UPET 0.3.1 calculations with PET-OMat-S gave the transverse speed of sound, bulk modulus and longitudinal speed of sound of the 16 crystals of two elements tabulated below. Mean atomic mass is derived from composition and is not a calculated result.

```
crystal    structure  transverse speed of sound (km/s)  mean atomic mass (u)  bulk modulus (GPa)  longitudinal speed of sound (km/s)
Mn3Pd          P-6m2                               3.0                 67.81                29.6                                3.89
BaSi2         P4_332                               2.4                 64.50                50.5                                4.43
ZnSe     zinc blende                               2.3                 72.18                55.6                                4.27
GaAs       NiAs type                               1.4                 72.32                73.9                                3.83
Hf5Se4          I4/m                               2.1                134.26                88.9                                3.81
Si9C            Imm2                               5.2                 26.48                97.0                                8.72
PtSe        P4_2/mmc                               1.6                137.03               103.7                                3.68
Cu2Ag    cubic Laves                               2.1                 78.32               113.7                                4.22
ZnO      zinc blende                               2.7                 40.69               128.1                                5.79
Cu6Pt           R-3m                               2.3                 82.34               154.2                                4.60
AlNi       CsCl type                               3.5                 42.84               157.6                                6.57
Al2Ru           Pnma                               3.7                 51.68               158.4                                6.63
CrCo2         I4/mmm                               3.6                 56.62               168.8                                6.01
FeRu       CsCl type                               3.0                 78.46               183.1                                5.51
CoIr          P4/mmm                               3.0                125.58               221.5                                5.02
NbIr3     Cu3Au type                               3.2                167.39               290.3                                5.45
```

The longitudinal speed of sound is highest for Si9C and lowest for PtSe, at 8.72 km/s and 3.68 km/s. Crystals with a higher longitudinal speed of sound mostly have a higher transverse speed of sound. Cu6Pt and Mn3Pd run against the tendency. Cu6Pt has the higher longitudinal speed of sound, 4.60 km/s against 3.89 km/s, yet the lower transverse speed of sound, 2.3 km/s against 3.0 km/s. Another exception concerns ZnO, whose longitudinal speed of sound of 5.79 km/s is higher than the 5.02 km/s of CoIr, but whose transverse speed of sound of 2.7 km/s is lower than the 3.0 km/s of CoIr. Mean longitudinal speed of sound: 3.92 km/s for the 3 crystals that contain selenium, 5.44 km/s for the rest. Mn3Pd and GaAs have nearly the same longitudinal speed of sound (3.89 km/s and 3.83 km/s) but clearly different transverse speed of sound (3.0 km/s and 1.4 km/s).